Calculated distance to the site's neighbours and substitution energy of point defects in crystals that contain tellurium

This memo collects calculated distance to the site's neighbours and substitution energy for 9 point defects in crystals that contain tellurium. The calculations were run with SevenNet-0 in SevenNet.

| crystal | crystal structure | defect | mean distance to neighbours (Å) | substitution energy (eV) |
|---|---|---|---|---|
| MgTe | wurtzite | Fe-doped, cell of 48 atoms | 2.69 | 2.38 |
| Mg5Te3Se2 | R-3m | In-doped, cell of 30 atoms | 3.02 | 1.43 |
| BeCdTeSe | P3m1 | Sb-doped, cell of 36 atoms | 2.59 | 1.02 |
| MgZn5Te6 | Cm | As-doped, cell of 24 atoms | 2.50 | 0.97 |
| PbTe | rock salt | Ag-doped, cell of 32 atoms | 3.18 | 0.94 |
| CrGeTe3 | – | Sb-doped, sheet, cell of 30 atoms | 2.86 | 0.18 |
| In2SnTe | I-42d | Ge-doped, cell of 32 atoms | 2.67 | 0.01 |
| WTe2 | – | Re-doped, sheet, cell of 36 atoms | 2.68 | −0.01 |
| HgCdTe2 | R3m | In-doped, cell of 28 atoms | 2.88 | −0.44 |

The largest distance to the site's neighbours in the table belongs to Ag-doped PbTe (3.18 Å), and the smallest belongs to As-doped MgZn5Te6 (2.50 Å). No consistent pattern links the substitution energy to the distance to the site's neighbours here.

Each defect is neutral, and the pure elements serve as the source and sink for the atoms exchanged.